# Calculated elastic constant C13, elastic constant C33, elastic constant C12 and transverse speed of sound of crystals that contain aluminium

For 12 crystals that contain aluminium, we calculated the elastic constant C13, elastic constant C33, elastic constant C12 and transverse speed of sound using MACE-MPA-0 as implemented in MACE, and the results are collected here.

| crystal | structure | C13 (GPa) | C33 (GPa) | C12 (GPa) | transverse speed of sound (km/s) |
|---|---|---|---|---|---|
| AlInO3 | R3m | 116.67 | 305 | 142.79 | 3.86 |
| Y2ScAlO6 | R-3 | 49.55 | 236 | 131.87 | 3.91 |
| TiAlN2 | P-4m2 | 142.11 | 225 | 124.55 | 4.46 |
| NbCrAlC | P6_3mc | 119.13 | 285 | 123.75 | 4.06 |
| Zn2AlCu5 | I4/mmm | 110.88 | 131 | 100.20 | 2.26 |
| AlGaInN3 | P3m1 | 74.34 | 325 | 98.40 | 3.82 |
| Al2Fe6C | P4/mmm | 176.17 | 230 | 93.18 | 3.71 |
| Al6Cu2Ru | I4/mmm | 81.63 | 143 | 59.27 | 3.02 |
| Al3GaSe6 | R3 | 36.16 | 115 | 56.62 | 2.28 |
| Al3As2P | I-4m2 | 72.27 | 115 | 45.45 | 3.42 |
| AlCu5Hg2 | I4/mmm | 95.19 | 122 | 45.11 | 1.54 |
| AlGa2P3 | I-4m2 | 66.65 | 124 | 39.01 | 3.51 |

The elastic constant C33 and the transverse speed of sound broadly rise together: where the elastic constant C33 is higher, the transverse speed of sound is mostly higher. An exception appears for AlGaInN3 and TiAlN2, where AlGaInN3 has the higher elastic constant C33 (325 GPa against 225 GPa) but a lower transverse speed of sound (3.82 km/s against 4.46 km/s).